The electron affinity, minimum direct gap and ionisation energy of films with (100) faces

Calculations with PBE in Quantum ESPRESSO yield the electron affinity, minimum direct gap and ionisation energy of the 7 films with (100) faces in the table. Structural relaxation had been carried out separately, with r2SCAN.

| crystal | crystal structure | film | electron affinity (eV) | minimum direct gap (eV) | ionisation energy (eV) |
|---|---|---|---|---|---|
| SiO2(100) | P4_12_12 | 10.1 Å | 4.22 | 2.5 | 6.743 |
| NaNO2(100) | Imm2 | 8.9 Å | 3.16 | 2.4 | 5.412 |
| AlInP2(100) | Pmn2_1 | 8.0 Å | 3.71 | 2.1 | 5.641 |
| Pb4TeSeS2(100) | C2/m | 14.1 Å | 4.11 | 1.4 | 5.360 |
| ZrSeO(100) | P4/nmm | 7.3 Å | 3.90 | 1.2 | 5.091 |
| ZrSiGe2O8(100) | Cmmm | 9.3 Å | 5.74 | 1.1 | 6.832 |
| In2O3(100) | C2/m | 17.4 Å | 5.49 | 0.8 | 6.296 |

Crystals with a larger electron affinity tend to have a higher ionisation energy as well. The tendency does not hold for Pb4TeSeS2(100) and AlInP2(100): the electron affinity of Pb4TeSeS2(100) is larger (4.11 eV against 3.71 eV), but its ionisation energy, 5.360 eV, is lower than that of AlInP2(100), 5.641 eV. Of the crystals listed, ZrSiGe2O8(100) has the highest ionisation energy, at 6.832 eV, and ZrSeO(100) the lowest ionisation energy, at 5.091 eV.